# Calculated values of Poisson's ratio, bulk modulus and density for crystals of space group P-1

We report the Poisson's ratio, bulk modulus and density of 18 crystals of space group P-1. Each value was calculated with SevenNet-0, as implemented in SevenNet.

| crystal | Poisson's ratio | bulk modulus (GPa) | density (g/cm³) |
|---|---|---|---|
| Cs3Mg3Br5Cl4 | 0.300 | 17.55 | 3.557 |
| K4TeO5 | 0.270 | 33.95 | 3.412 |
| Nb4S5O5 | 0.356 | 36.08 | 3.170 |
| Ta4S5O5 | 0.339 | 40.41 | 4.869 |
| Na2CuW2O8 | 0.299 | 55.90 | 6.009 |
| BaGe2O5 | 0.247 | 71.24 | 5.696 |
| La2C2BrN4Cl | 0.329 | 71.31 | 4.688 |
| SrCaMg2O8 | 0.315 | 78.45 | 3.559 |
| ZnGe2O5 | 0.278 | 96.07 | 5.441 |
| YNbO4 | 0.358 | 106.50 | 5.265 |
| Na4Ta3SbO12 | 0.204 | 119.92 | 6.538 |
| Sr4Hf3NbO12 | 0.306 | 150.02 | 7.020 |
| Sr4HfNb3O12 | 0.337 | 158.22 | 6.087 |
| Sc8AlGaN10 | 0.275 | 205.85 | 4.495 |
| Hf2SiGeO8 | 0.285 | 210.53 | 7.601 |
| SiGe2SnO8 | 0.266 | 212.97 | 5.837 |
| HfSi2GeO8 | 0.263 | 232.43 | 6.329 |
| NbMo3 | 0.421 | 236.49 | 9.590 |

A higher bulk modulus is, in most cases, accompanied by a higher density. Compared with Na2CuW2O8, Sc8AlGaN10 has a higher bulk modulus (205.85 GPa against 55.90 GPa) but a lower density (4.495 g/cm³ against 6.009 g/cm³), contrary to the trend. The highest bulk modulus in the set belongs to NbMo3, at 236.49 GPa, while Cs3Mg3Br5Cl4 has the lowest bulk modulus, at 17.55 GPa.